This entry records density of states near the Fermi level and defect formation energy for 7 zirconium vacancies. None of the values are measured: each comes from a PBE calculation in GPAW 26.7.0.

```
crystal  crystal structure                                      defect  DOS within 0.4 eV of the Fermi level (states/eV per atom)  defect formation energy (eV)
Zr2Ga               I4/mcm                Zr vacancy, cell of 23 atoms                                                       1.08                         3.310
ZrRe2             P6_3/mmc                Zr vacancy, cell of 35 atoms                                                       0.88                         4.371
ZrOs             CsCl type                Zr vacancy, cell of 31 atoms                                                       0.33                         4.503
Zr4MoC5               R-3m  Zr vacancy (site 1 of 2), cell of 29 atoms                                                       0.29                         7.339
ZrN              NiAs type                Zr vacancy, cell of 35 atoms                                                       0.29                         4.151
ZrTaC2              P4/mmm                Zr vacancy, cell of 31 atoms                                                       0.27                         6.632
ZrC              rock salt                Zr vacancy, cell of 31 atoms                                                       0.27                         8.983
```

On the whole, crystals with a higher density of states near the Fermi level have a lower defect formation energy. The tendency is not without exceptions. The Zr vacancy in ZrOs goes against this: its density of states near the Fermi level is higher than that of the Zr vacancy in ZrN (0.33 states/eV per atom against 0.29 states/eV per atom), yet its defect formation energy is higher (4.503 eV against 4.151 eV). Taking only the 3 crystals that contain carbon gives a mean density of states near the Fermi level of 0.28 states/eV per atom. The rest of the table gives 0.65 states/eV per atom.

Defect energies are given for neutral defects, with atoms exchanged with the pure elements.